Results for crystals that contain cobalt: volume per atom, maximum atomic spin moment and formation energy

For 16 crystals that contain cobalt, volume per atom, maximum atomic spin moment and formation energy were calculated with PBE in VASP and are tabulated below.

```json
[
  {"crystal": "MnCoF4", "structure": "Cmm2", "volume per atom (Å³)": 12.7, "max. spin moment of an atom (μB)": 4.54, "formation energy (eV/atom)": -2.05},
  {"crystal": "MnFe4CoO8", "structure": "F-43m", "volume per atom (Å³)": 9.8, "max. spin moment of an atom (μB)": 4.07, "formation energy (eV/atom)": -1.19},
  {"crystal": "Ti4Co6IrGe6", "structure": "Im-3m", "volume per atom (Å³)": 13.6, "max. spin moment of an atom (μB)": 0.00, "formation energy (eV/atom)": -0.52},
  {"crystal": "BaAl9Co2", "structure": "P6/mmm", "volume per atom (Å³)": 18.0, "max. spin moment of an atom (μB)": 0.00, "formation energy (eV/atom)": -0.42},
  {"crystal": "V3Al2CoB", "structure": "Fd-3m", "volume per atom (Å³)": 12.3, "max. spin moment of an atom (μB)": 0.00, "formation energy (eV/atom)": -0.41},
  {"crystal": "Y2InCo2", "structure": "P4/mbm", "volume per atom (Å³)": 20.0, "max. spin moment of an atom (μB)": 0.63, "formation energy (eV/atom)": -0.29},
  {"crystal": "Mn2Co21B6", "structure": "Fm-3m", "volume per atom (Å³)": 9.7, "max. spin moment of an atom (μB)": 2.80, "formation energy (eV/atom)": -0.17},
  {"crystal": "AlInCoCu", "structure": "P4mm", "volume per atom (Å³)": 14.4, "max. spin moment of an atom (μB)": 0.63, "formation energy (eV/atom)": -0.14},
  {"crystal": "CoGe3As3", "structure": "P2_1", "volume per atom (Å³)": 19.0, "max. spin moment of an atom (μB)": 0.00, "formation energy (eV/atom)": -0.12},
  {"crystal": "Ga2Fe3Co3C", "structure": "P4mm", "volume per atom (Å³)": 11.2, "max. spin moment of an atom (μB)": 2.45, "formation energy (eV/atom)": -0.12},
  {"crystal": "Al2Co", "structure": "P-3m1", "volume per atom (Å³)": 14.1, "max. spin moment of an atom (μB)": 1.43, "formation energy (eV/atom)": -0.03},
  {"crystal": "FeCo3", "structure": "Cu3Au type", "volume per atom (Å³)": 11.1, "max. spin moment of an atom (μB)": 2.60, "formation energy (eV/atom)": 0.01},
  {"crystal": "Co2NiRh", "structure": "P3m1", "volume per atom (Å³)": 11.9, "max. spin moment of an atom (μB)": 1.77, "formation energy (eV/atom)": 0.05},
  {"crystal": "BaCo3Pb6", "structure": "Cmcm", "volume per atom (Å³)": 24.7, "max. spin moment of an atom (μB)": 0.00, "formation energy (eV/atom)": 0.06},
  {"crystal": "Fe4CoGeC2", "structure": "I4/mcm", "volume per atom (Å³)": 9.7, "max. spin moment of an atom (μB)": 1.20, "formation energy (eV/atom)": 0.21},
  {"crystal": "RbCo9Au5", "structure": "P6_3/mmc", "volume per atom (Å³)": 17.5, "max. spin moment of an atom (μB)": 1.94, "formation energy (eV/atom)": 0.38}
]
```

No clear link between the maximum atomic spin moment and the formation energy appears here. RbCo9Au5 shows the highest formation energy here (0.38 eV/atom), while MnCoF4 shows the lowest (−2.05 eV/atom). Averaged over the 3 crystals that contain manganese, the formation energy is −1.14 eV/atom. For the rest it is −0.10 eV/atom.